The table below lists the density of states near the Fermi level, distance to the site's neighbours and change in volume per atom of 14 point defects in crystals that contain aluminium, as calculated with r2SCAN+SOC in the unnamed code.

| crystal | crystal structure | defect | DOS within 0.4 eV of the Fermi level (states/eV per atom) | mean distance to neighbours (Å) | change in volume (%) |
|---|---|---|---|---|---|
| Nb2AlC | P6_3/mmc | 25% Cd | 0.40 | 3.099 | 2.5 |
| Al2Cu | I4/mcm | 25% Ir | 0.36 | 2.543 | 2.4 |
| AlCo | CsCl type | In-doped, cell of 32 atoms | 0.48 | 2.522 | 2.1 |
| Al6Ni3PtRu2 | P4/mmm | 16.7% Ge | 0.40 | 2.801 | 1.5 |
| NbAlRu2 | Heusler | Cd-doped, cell of 32 atoms | 0.24 | 2.740 | 1.0 |
| Ti4AlRu5 | P4/mmm | 5% Hf | 0.26 | 2.857 | 0.7 |
| AlRu | CsCl type | Mg-doped, cell of 32 atoms | 0.78 | 2.631 | 0.7 |
| AlCo2Si2 | P-3m1 | Mn-doped, cell of 30 atoms | 0.43 | 2.457 | 0.6 |
| AlPt3 | Cu3Au type | Au-doped, cell of 32 atoms | 0.54 | 2.778 | 0.5 |
| AlPt | P2_13 | Au-doped, cell of 64 atoms | 0.15 | 2.667 | 0.3 |
| AlPd | P2_13 | Ge-doped, cell of 32 atoms | 0.21 | 2.608 | 0.2 |
| MnAl12 | Im-3 | Ga-doped, cell of 26 atoms | 0.29 | 2.771 | 0.0 |
| ScAl2 | cubic Laves | Zr-doped, cell of 24 atoms | 0.47 | 3.153 | -0.4 |
| Al | I4/mmm | 6.25% Ru | 0.42 | 2.759 | -2.9 |

When the change in volume per atom is compared with the distance to the site's neighbours across the table, no systematic trend emerges. The changes in volume per atom range from -2.9 % for Al with 6.25% Ru to 2.5 % for Nb2AlC with 25% Cd.